Calculations with HSE06 in VASP 6.6.1 provide the band gaps of the 11 crystals that contain hafnium shown in the table below. These calculations start from structures that had already been relaxed with r2SCAN. The column of mean atomic mass is obtained from the formula of each crystal rather than from the calculations.

```
crystal,structure,band gap (eV),mean atomic mass (u)
HfTi3O8,Pm,4.5,37.51
ZrHfTiGeO8,I-4,4.9,43.18
Zr2HfTiO8,C222,4.5,44.73
HfSiO4,I4_1/amd,7.2,45.10
Hf2NbVO8,Cmm2,2.5,52.40
Zr2HfSiN4,Pmm2,0.0,55.63
HfTiSn2O6,Fm-3m,2.7,55.98
HfTiS2,Imm2,0.0,72.62
HfWN2,P-3m1,0.0,97.59
HfSe,WC type,0.0,128.73
HfCoBi,half-Heusler,1.2,148.80
```

Separating out the 6 crystals that contain oxygen gives a mean band gap of 4.4 eV for this group and 0.2 eV for the others. The table shows a broad inverse tendency: where the mean atomic mass is higher, the band gap is usually smaller. One departure concerns HfSiO4 and HfTi3O8. With a mean atomic mass of 45.10 u, HfSiO4 exceeds HfTi3O8 (37.51 u), while its band gap, at 7.2 eV, is larger than that of HfTi3O8, at 4.5 eV.